All entries in the table below, the defect formation energy and maximum shift of a host atom of 10 point defects in crystals that contain rhenium, are results of calculations with PET-OMAD-S performed in UPET 0.3.1.

```
crystal     crystal structure                                                               defect  defect formation energy (eV)  max. shift of a host atom (Å)
TaRe                     Cmmm                                  Re-on-Ta antisite, cell of 32 atoms                          0.19                           0.04
ReW3                    Pm-3n                                   Re-on-W antisite, cell of 32 atoms                          0.13                           0.01
AlRe2B2                  Cmmm                                         Al vacancy, cell of 24 atoms                          1.30                           0.05
Re                        hcp                                    Re interstitial, cell of 49 atoms                          7.59                           1.51
Re3As2S3                P-62m                                  As-on-Re antisite, cell of 24 atoms                          0.09                           0.18
Hf9Re4O3             P6_3/mmc          Hf-on-Re antisite (next to 6 Hf and 6 Re), cell of 32 atoms                          0.59                           0.05
Na2Re2AsP                P4mm  Re vacancy, +3% biaxial strain in the (001) plane, cell of 23 atoms                          0.09                           0.15
HfReSi                  P-62m                                         Hf vacancy, cell of 26 atoms                          4.65                           0.20
Re3MoTe4S4                R3m                                    Re interstitial, cell of 49 atoms                          3.95                           1.28
ReMo                     R-3m                                  Re-on-Mo antisite, cell of 32 atoms                         -0.80                           0.02
```

- In this set, no crystal exceeds the Re interstitial in Re in maximum shift of a host atom (1.51 Å), and none falls below the Re-on-W antisite in ReW3 (0.01 Å).
- As a rule, crystals with a larger maximum shift of a host atom also tend to have a higher defect formation energy, though the tendency is not strict.
- One exception is the As-on-Re antisite in Re3As2S3: its maximum shift of a host atom of 0.18 Å is larger than that of the Re-on-Ta antisite in TaRe (0.04 Å), but its defect formation energy, 0.09 eV, is lower than the 0.19 eV of the Re-on-Ta antisite in TaRe.

We treat the defects as neutral, and take the pure elements as the source and sink of the exchanged atoms.